Results for films with (101) faces: work function and density of states near the Fermi level

Listed in the table are the work function and density of states near the Fermi level of 7 films with (101) faces, computed with r2SCAN using the VASP code. Keep in mind that a different method, PBE, was used to relax the crystal structures before these calculations were done.

| crystal | crystal structure | film | work function (eV) | DOS within 0.2 eV of the Fermi level (states/eV per atom) |
|---|---|---|---|---|
| Zr2Ni(101) | I4/mcm | 8.2 Å | 3.508 | 1.159 |
| Sc2Co(101) | I4/mcm | 10.5 Å | 3.473 | 1.099 |
| Ta2Co(101) | I4/mcm | 9.7 Å | 4.323 | 1.001 |
| CuO(101) | P4_2/mmc | 5.1 Å | 5.769 | 0.649 |
| PdPb2(101) | I4/mcm | 11.3 Å | 4.043 | 0.486 |
| MoGe2(101) | I4/mmm | 15.5 Å | 4.927 | 0.449 |
| TlCu2Te2(101) | I4/mmm | 3.9 Å | 5.095 | 0.261 |

The work function runs against the density of states near the Fermi level here. In most pairs of crystals, the one with the higher density of states near the Fermi level has the smaller work function. One exception is worth pointing out: CuO(101) has a higher density of states near the Fermi level than MoGe2(101) (0.649 states/eV per atom against 0.449 states/eV per atom), but its work function is larger, 5.769 eV compared with 4.927 eV. Of all the crystals in the table, Zr2Ni(101) has the highest density of states near the Fermi level, at 1.159 states/eV per atom, and TlCu2Te2(101) the lowest density of states near the Fermi level, at 0.261 states/eV per atom.